**Calculated density and mean nearest-neighbour distance of crystals that contain zirconium**

Here we list 19 crystals that contain zirconium together with their density and mean nearest-neighbour distance. The values are results of PET-OMat-S calculations that we run in UPET. The mean atomic mass is not a calculated result. It follows from the formula.

| crystal | density (g/cm³) | mean atomic mass (u) | mean nearest-neighbour distance (Å) |
|---|---|---|---|
| ZrAs (zinc blende) | 4.95 | 83.07 | 2.625 |
| ZrTiO4 (Cmmm) | 4.73 | 33.85 | 2.007 |
| Zr2HfO6 (Immm) | 7.62 | 50.77 | 2.202 |
| Zr6TiN7 (R-3m) | 6.98 | 49.52 | 2.269 |
| Zr2Hf2VN5 (R-3m) | 9.66 | 66.04 | 2.227 |
| Zr2CN (R-3m) | 6.86 | 52.12 | 2.324 |
| ZrPt2Si3 (Pmc2_1) | 9.53 | 94.27 | 2.481 |
| Ba3ZrHf2O9 (P4/mmm) | 7.44 | 66.95 | 2.276 |
| Zr2HfTiO8 (P-4m2) | 6.66 | 44.73 | 2.030 |
| Zr2InNiAu (Cmmm) | 9.62 | 110.59 | 2.702 |
| ZrNbC2 (R-3m) | 7.10 | 52.04 | 2.285 |
| ZrSn3O8 (P-4m2) | 5.55 | 47.95 | 2.080 |
| Zr4Pd3PtSi3Ge (Pm) | 8.54 | 86.34 | 2.596 |
| Sr2ZrTiO6 (I4/m) | 5.16 | 41.03 | 2.125 |
| LiZr4CuSb6 (I-42m) | 7.13 | 97.16 | 2.902 |
| Zr2S (P6_3/mmc) | 5.83 | 71.50 | 2.661 |
| ZrNbSi2 (Pmc2_1) | 6.03 | 60.08 | 2.558 |
| Zr3TiAl3Ga (Pm) | 5.30 | 59.03 | 2.898 |
| CaZrTe3 (P6_3/mmc) | 5.20 | 102.82 | 3.079 |

In most cases, a larger mean nearest-neighbour distance goes together with a higher mean atomic mass. The tendency does not hold for Zr3TiAl3Ga and ZrPt2Si3. With 2.898 Å against 2.481 Å, Zr3TiAl3Ga has the larger mean nearest-neighbour distance, yet its mean atomic mass (59.03 u) is lower than that of ZrPt2Si3 (94.27 u). LiZr4CuSb6 and Zr3TiAl3Ga show that a similar mean nearest-neighbour distance (2.902 Å and 2.898 Å) can go with clearly different mean atomic masses (97.16 u and 59.03 u). These results say nothing about whether every crystal here can actually be made. Some exist only on paper.